Calculated defect formation energy and density of states near the Fermi level of point defects in crystals that contain ruthenium

We report here the defect formation energy and density of states near the Fermi level of 18 point defects in crystals that contain ruthenium. Each value comes from a PBEsol calculation run in the unnamed plane-wave code.

```
crystal,crystal structure,defect,defect formation energy (eV),DOS within 0.4 eV of the Fermi level (states/eV per atom)
RuWN,P4/nmm,"W vacancy, cell of 23 atoms",-0.53,0.523
LuRu3C,Cmmm,"C interstitial, +2.4% biaxial strain in the (110) plane, cell of 31 atoms",0.07,0.530
RhRu11,Amm2,"H interstitial, cell of 37 atoms",0.12,0.780
Ru6WMo,P-6m2,"W-on-Ru antisite (site 1 of 2), cell of 24 atoms",0.42,0.909
BaSrRu2O6,Amm2,"O interstitial, cell of 31 atoms",1.13,0.560
ZnPdRuPb,P4mm,"Pb-on-Ru antisite, cell of 32 atoms",1.31,0.518
Al3Ru4Mo,I4/mmm,"Ru-on-Mo antisite, cell of 32 atoms",1.47,0.592
RuBi6O12,R-3,"O vacancy (next to 2 Bi), cell of 37 atoms",1.57,0.177
Al6Co3NiRu2,Pmmm,"Ni-on-Al antisite (next to 6 Al, 4 Co, 2 Ni and 2 Ru), cell of 24 atoms",1.77,0.619
Ga4Ru3,C2/m,"Ga vacancy (6-fold site), cell of 34 atoms",2.14,0.733
HfRu,Cmmm,"Ru vacancy, −2% biaxial strain in the (110) plane, cell of 31 atoms",2.29,0.305
RuSi,CsCl type,"Ru vacancy, cell of 31 atoms",2.30,0.212
ThRu2B2,Fddd,"B vacancy, cell of 29 atoms",2.31,0.421
Ta6NbCu2Ru5,Pm,"Ru vacancy (site 1 of 5), cell of 27 atoms",2.35,0.651
V15Ru,Pm-3m,"V vacancy (site 3 of 4), cell of 31 atoms",2.79,1.366
RuB2,Pmmn,"B interstitial, cell of 25 atoms",2.82,0.276
ZrRuAs,P-62m,"Ru-on-Zr antisite, cell of 27 atoms",2.83,0.567
TiVRuC,P-3m1,"Ti vacancy, cell of 31 atoms",5.17,0.709
```

At the upper end of the defect formation energy column stands the Ti vacancy in TiVRuC with 5.17 eV. At the lower end stands the W vacancy in RuWN with -0.53 eV. Comparing the defect formation energy with the density of states near the Fermi level across the table reveals no consistent pattern. The defect formation energy is almost equal for the V vacancy in V15Ru (2.79 eV) and the B interstitial in RuB2 (2.82 eV), whereas the density of states near the Fermi level is 1.366 states/eV per atom for the former and 0.276 states/eV per atom for the latter. All defects considered are neutral. Their energies are given for atoms exchanged with the pure elements.